Crystals that contain zirconium: Poisson's ratio and Debye temperature

For 7 crystals that contain zirconium the Poisson's ratio and Debye temperature were computed with PBEsol, using Quantum ESPRESSO, and the results are listed below. The mean atomic mass is listed for reference. It is fixed by the formula rather than computed.

\begin{tabular}{lrrr}
\hline
crystal & Poisson's ratio & elastic Debye temperature (K) & mean atomic mass (u) \\
\hline
Zr2HfCN2 (I4/mmm) & 0.217 & 642 & 67 \\
ZrSiC2 (P6\_3mc) & 0.376 & 449 & 36 \\
Zr2PC (P4/mmm) & 0.227 & 588 & 56 \\
ZrHfN2 (P-6m2) & 0.250 & 575 & 74 \\
ZrHfO4 (I-4m2) & 0.393 & 359 & 56 \\
ZrCdO3 (R-3) & 0.362 & 379 & 50 \\
Zr3Au (Pm-3n) & 0.300 & 303 & 118 \\
\hline
\end{tabular}

Crystals with a higher Debye temperature tend to have a lower Poisson's ratio, though this is a tendency rather than a strict rule. ZrSiC2 goes against this. Its Debye temperature is higher than that of Zr3Au (449 K against 303 K), yet its Poisson's ratio is higher (0.376 against 0.300). The highest Poisson's ratio in the table belongs to ZrHfO4 (0.393), and the lowest to Zr2HfCN2 (0.217).